## The effective electron mass, volume per atom and band gap of crystals of space group I-4 that contain nitrogen

Calculations with r2SCAN in VASP 6.6.1 yield the effective electron mass, volume per atom and band gap for 6 crystals of space group I-4 that contain nitrogen. These values make up the table.

```
crystal    electron mass (mₑ)  volume per atom (Å³)  band gap (eV)
HfSi5N8                   0.8                 10.43          3.959
ScAlIn2N4                 0.3                 13.87          2.069
HfGe5N8                   0.2                 11.98          1.883
YGa2InN4                  0.2                 13.91          1.685
HfSn5N8                   0.1                 15.13          0.768
AlIn2AsN4                 0.6                 14.14          0.501
```

The volume per atom mostly falls as the band gap rises. One exception is ScAlIn2N4. Its band gap of 2.069 eV exceeds the 1.883 eV of HfGe5N8, but its volume per atom (13.87 Å³) is larger than that of HfGe5N8 (11.98 Å³).

The volume per atom is largest for HfSn5N8 (15.13 Å³). It is smallest for HfSi5N8 (10.43 Å³). The series HfSi5N8 10.43 Å³, HfGe5N8 11.98 Å³, HfSn5N8 15.13 Å³ replaces one element by its heavier homologues. Each replacement raises the volume per atom. For the 3 crystals that contain indium, the mean volume per atom is 13.97 Å³. It is 12.51 Å³ for all other crystals.